The data set covers 7 point defects in crystals that contain calcium. For each crystal it gives gap between filled and empty levels and maximum atomic spin moment, calculated with PBE using GPAW. Before these calculations, all structures had been relaxed with PBEsol.

| crystal | crystal structure | defect | gap between filled and empty levels (eV) | max. spin moment of an atom (μB) |
|---|---|---|---|---|
| Ca2AsH | P4/mmm | H vacancy, cell of 31 atoms | 0.00 | 0.03 |
| SrCaF4 | R-3m | F vacancy (10-fold site), cell of 23 atoms | 0.45 | 0.03 |
| CaMgS2 | R-3m | In-doped, cell of 28 atoms | 0.18 | 0.24 |
| CaF2 | Pnma | Ca vacancy, cell of 23 atoms | 0.00 | 0.26 |
| CaMgZnO3 | P3m1 | Zn vacancy, cell of 23 atoms | 0.09 | 0.27 |
| CaH12I2O6 | P321 | Se-doped, cell of 42 atoms | 0.32 | 0.32 |
| CaTi4P6O24 | R-3 | Ti vacancy (site 1 of 2), cell of 34 atoms | 0.04 | 0.34 |

In this table, maximum atomic spin moment and gap between filled and empty levels show no clear relation.